Below are 14 crystals of space group P-62m with their density, density of states near the Fermi level and mean nearest-neighbour distance, all calculated with r2SCAN using the unnamed plane-wave code.

\begin{tabular}{lrrr}
\hline
crystal & density (g/cm³) & DOS within 0.2 eV of the Fermi level (states/eV per atom) & mean nearest-neighbour distance (Å) \\
\hline
HfO & 13.0 & 0.0 & 2.161 \\
VN & 5.9 & 0.3 & 1.920 \\
NbN & 7.7 & 0.1 & 2.085 \\
Lu3Sc5Se & 6.2 & 1.0 & 3.017 \\
Ta2WN3 & 14.5 & 0.4 & 2.052 \\
TaN & 14.2 & 0.1 & 2.081 \\
Mo6Si2Ge & 8.8 & 0.5 & 2.560 \\
ThInIr & 13.1 & 0.6 & 2.903 \\
ThCdIr & 13.3 & 0.7 & 2.891 \\
TiIrSi & 10.3 & 0.6 & 2.490 \\
Zr3Al3Cu2Rh & 6.4 & 0.7 & 2.603 \\
TiNiSi & 5.7 & 0.6 & 2.383 \\
Al2Ir & 9.4 & 0.2 & 2.570 \\
ScTi5 & 4.3 & 0.9 & 2.899 \\
\hline
\end{tabular}

At 3.017 Å, the mean nearest-neighbour distance of Lu3Sc5Se is the largest. At 1.920 Å, that of VN is the smallest. As a tendency, the mean nearest-neighbour distance is larger where the density of states near the Fermi level is higher. VN breaks this tendency: its density of states near the Fermi level is higher than that of HfO (0.3 states/eV per atom against 0.0 states/eV per atom), yet its mean nearest-neighbour distance is smaller (1.920 Å against 2.161 Å). Across VN 1.920 Å, NbN 2.085 Å, TaN 2.081 Å, where one element moves down its group, the mean nearest-neighbour distance shows no steady trend.